This table contains 20 crystals that contain zirconium. Their maximum zone-centre phonon frequency without LO shift and minimum optical phonon frequency were not taken from experiment but calculated with MACE-MPA-0 in MACE.

| crystal | max. phonon at Γ, no LO shift (cm⁻¹) | min. optical phonon at Γ (cm⁻¹) |
|---|---|---|
| ZrCo2H4 (I4_1/a) | 1428.89 | 90.3 |
| ZrTi2Pb3O9 (Cmmm) | 797.02 | -187.2 |
| K2ZrRuO6 (Fm-3m) | 774.89 | 136.0 |
| ZrTiO4 (C2/m) | 770.59 | 74.7 |
| NaLaZr2O6 (I-42m) | 754.15 | -131.6 |
| KLaZr2O6 (Amm2) | 752.98 | -34.9 |
| ZrHfMo2O8 (C222) | 711.12 | 100.9 |
| SrZrSnPbO6 (I-4) | 707.89 | -85.2 |
| Zr4Zn3SnO12 (Im-3) | 688.19 | -122.2 |
| Zr3HfO8 (P-42m) | 684.13 | 32.4 |
| ZrNbGeO6 (P3m1) | 678.38 | -25.1 |
| ZrTiC2 (R-3m) | 664.73 | 189.7 |
| Zr2HfNbO8 (P-4m2) | 645.70 | -71.0 |
| ZrSnO3 (P4mm) | 574.86 | -93.8 |
| Zr2Hf4CN5 (Cm) | 526.28 | 89.6 |
| ZrTi2VSi8 (Pmm2) | 422.19 | 98.2 |
| Zr2Co3Os (R-3m) | 269.26 | 80.4 |
| Zr2HfPb3Se9 (P3m1) | 227.56 | -46.6 |
| Zr7Co6 (R-3m) | 203.24 | 42.0 |
| Zr2FeBiTe2 (P-4m2) | 161.52 | -40.5 |

The minimum optical phonon frequency and the maximum zone-centre phonon frequency without LO shift appear to be unrelated for the crystals listed here. The highest minimum optical phonon frequency in the table is found for ZrTiC2 (189.7 cm⁻¹), the lowest for ZrTi2Pb3O9 (-187.2 cm⁻¹). Although the minimum optical phonon frequency is almost equal for ZrCo2H4 and Zr2Hf4CN5, at 90.3 cm⁻¹ and 89.6 cm⁻¹, the maximum zone-centre phonon frequency without LO shift differs markedly: 1428.89 cm⁻¹ for ZrCo2H4 against 526.28 cm⁻¹ for Zr2Hf4CN5. Of the crystals listed, 3 contain lead. Their mean minimum optical phonon frequency is -106.3 cm⁻¹, against 24.4 cm⁻¹ for the remaining entries. A negative value in the frequency column is to be read as an imaginary frequency. It follows that the structure is not stable in this form.